Scandium vacancies: maximum shift of a host atom, outward shift of the neighbours and defect formation energy

Below are calculated maximum shift of a host atom, outward shift of the neighbours and defect formation energy for 8 scandium vacancies. The values come from r2SCAN calculations run in VASP 6.6.1.

```
crystal,crystal structure,defect,max. shift of a host atom (Å),mean outward shift of neighbours (Å),defect formation energy (eV)
ScBiSO2,P-6m2,"Sc vacancy, cell of 29 atoms",0.50,0.38,10.37
ScInO3,R-3,"Sc vacancy, cell of 39 atoms",0.29,0.22,14.24
YSc2AlN4,C2/m,"Sc vacancy, cell of 31 atoms",0.28,0.17,9.16
YSc2In3N6,Cm,"Sc vacancy (site 1 of 2), cell of 23 atoms",0.21,0.17,9.46
Sc5GaN6,P-6m2,"Sc vacancy (site 2 of 3), cell of 35 atoms",0.17,0.07,10.49
ScCd3,P6_3/mmc,"Sc vacancy, cell of 23 atoms",0.10,-0.07,0.48
ScNiSb,half-Heusler,"Sc vacancy, cell of 23 atoms",0.05,0.02,4.02
Mg2Sc,P6_3/mmc,"Sc vacancy, cell of 23 atoms",0.03,-0.02,1.88
```

Where the outward shift of the neighbours is larger, the maximum shift of a host atom is usually larger too. The trend does not hold for the Sc vacancy in ScNiSb compared with the Sc vacancy in ScCd3. With an outward shift of the neighbours of 0.02 Å against −0.07 Å, the Sc vacancy in ScNiSb still has the smaller maximum shift of a host atom, 0.05 Å against 0.10 Å. The maximum shift of a host atom ranges from 0.03 Å for the Sc vacancy in Mg2Sc to 0.50 Å for the Sc vacancy in ScBiSO2.